For 8 films that contain oxygen we have calculated the ionisation energy and band gap with PBE0@PBE, using GPAW 26.7.0, and the results are collected in the following table. A word on the structures: they were relaxed with PBEsol before the calculations reported here.

| crystal | crystal structure | film | ionisation energy (eV) | band gap (eV) |
|---|---|---|---|---|
| In2O3(0001) | R-3c | 4.9 Å | 7.17 | 3.396 |
| HfSiO4(110) | F-43m | 11.7 Å | 7.20 | 3.395 |
| AlInO3(10-10) | P6_3/mmc | 11.3 Å | 7.21 | 3.679 |
| TaAgO3(11-20) | R-3c | 8.2 Å | 7.37 | 4.312 |
| GaInO3(0001) | R-3 | 14.1 Å | 7.85 | 4.065 |
| ZrO2(001) | – | 8 Å, O at the surface | 8.75 | 6.548 |
| SnO2(100) | rutile | 11.9 Å | 9.72 | 3.710 |
| AlNO4(100) | P2_1 | 7.8 Å | 9.85 | 5.019 |

Crystals with a higher ionisation energy tend to have a larger band gap as well, though the rule is not without exceptions. One departure from the rule is found in SnO2(100), whose ionisation energy of 9.72 eV is higher than the 7.37 eV of TaAgO3(11-20), while its band gap of 3.710 eV is smaller than the 4.312 eV of TaAgO3(11-20). The largest band gap in the table belongs to ZrO2(001) (6.548 eV), the smallest to HfSiO4(110) (3.395 eV).